Each row is one of 6 point defects in crystals that contain oxygen. The columns hold distance to the site's neighbours and change in volume per atom. The values come from SevenNet-l3i5+D3(BJ) calculations run in SevenNet 0.13.0.

\begin{tabular}{lrrrr}
\hline
crystal & crystal structure & defect & mean distance to neighbours (Å) & change in volume (\%) \\
\hline
Sr2ZrTiO6 & I4/m & Ca-doped, cell of 40 atoms & 2.83 & -0.7 \\
Ca3GeO & Pm-3m & Cl-doped, cell of 40 atoms & 2.54 & 3.1 \\
ZrTiPb2O6 & Pmm2 & Cl-doped, cell of 40 atoms & 2.47 & 2.7 \\
GeSnO4 & P-42\_1m & Bi-doped, cell of 24 atoms & 2.18 & 3.2 \\
Li2ScInO4 & I-4m2 & Zn-doped, cell of 32 atoms & 2.16 & 0.7 \\
ScAlO3 & R3c & Ga-doped, cell of 40 atoms & 2.00 & 1.2 \\
\hline
\end{tabular}

Knowing the change in volume per atom of a crystal here says little about its distance to the site's neighbours. The change in volume per atom ranges from −0.7 % for Ca-doped Sr2ZrTiO6 to 3.2 % for Bi-doped GeSnO4.